PET-OMAD-S calculations in UPET 0.3.1 give the Young's modulus and elastic constant C33 of the 9 crystals of space group P4/mmm that contain copper listed here.

```json
[
  {"crystal": "CuRe", "Young's modulus (GPa)": 173.4, "C33 (GPa)": 321.32},
  {"crystal": "Al2CuRh", "Young's modulus (GPa)": 168.7, "C33 (GPa)": 178.00},
  {"crystal": "NiCu2Hg", "Young's modulus (GPa)": 136.5, "C33 (GPa)": 195.02},
  {"crystal": "Al4CuRh", "Young's modulus (GPa)": 133.6, "C33 (GPa)": 212.32},
  {"crystal": "Cu2AgPd", "Young's modulus (GPa)": 131.5, "C33 (GPa)": 162.11},
  {"crystal": "Ti2CuAg", "Young's modulus (GPa)": 98.5, "C33 (GPa)": 171.85},
  {"crystal": "Al3NiCu2", "Young's modulus (GPa)": 95.2, "C33 (GPa)": 142.18},
  {"crystal": "Cs2CuSbBr6", "Young's modulus (GPa)": 30.6, "C33 (GPa)": 41.20},
  {"crystal": "CsCuICl", "Young's modulus (GPa)": 17.5, "C33 (GPa)": 88.11}
]
```

At 321.32 GPa, the elastic constant C33 of CuRe is the highest in the table. At 41.20 GPa, that of Cs2CuSbBr6 is the lowest. Elastic constant C33 and Young's modulus tend to rise together, with a higher elastic constant C33 mostly paired with a higher Young's modulus. One exception is Al4CuRh. Its elastic constant C33 is higher than that of Al2CuRh, 212.32 GPa against 178.00 GPa, but its Young's modulus is lower, 133.6 GPa against 168.7 GPa.